# Crystals that contain yttrium, calculated mean nearest-neighbour distance, band gap and density

VASP 6.6.1 calculations with r2SCAN provided the mean nearest-neighbour distance, band gap and density of the 6 crystals that contain yttrium in the table. Unlike the other columns, the mean atomic mass is obtained directly from the formula and not from the calculations.

```
crystal              mean atomic mass (u)  mean nearest-neighbour distance (Å)  band gap (eV)  density (g/cm³)
Y2CuAgO4 (P-6m2)                     51.7                               2.0222            2.4              5.4
YSc3ZrHfO10 (Cm)                     40.8                               2.0634            5.0              4.8
YSc4Al2N7 (I4mm)                     30.1                               2.1018            0.2              4.4
Y6Sc4GaInN12 (C2/m)                  44.4                               2.2698            0.9              5.6
YRu2P2 (I4/mmm)                      70.6                               2.4906            0.0              7.5
LaYRh2As2 (Pmm2)                     97.2                               2.6569            0.0              7.7
```

A larger band gap tends to accompany a smaller mean nearest-neighbour distance, though not in every case. Although YSc3ZrHfO10 has a larger band gap than Y2CuAgO4 (5.0 eV and 2.4 eV), its mean nearest-neighbour distance of 2.0634 Å is larger than the 2.0222 Å of Y2CuAgO4. LaYRh2As2 has the largest mean nearest-neighbour distance in the table, 2.6569 Å. The smallest value, 2.0222 Å, belongs to Y2CuAgO4.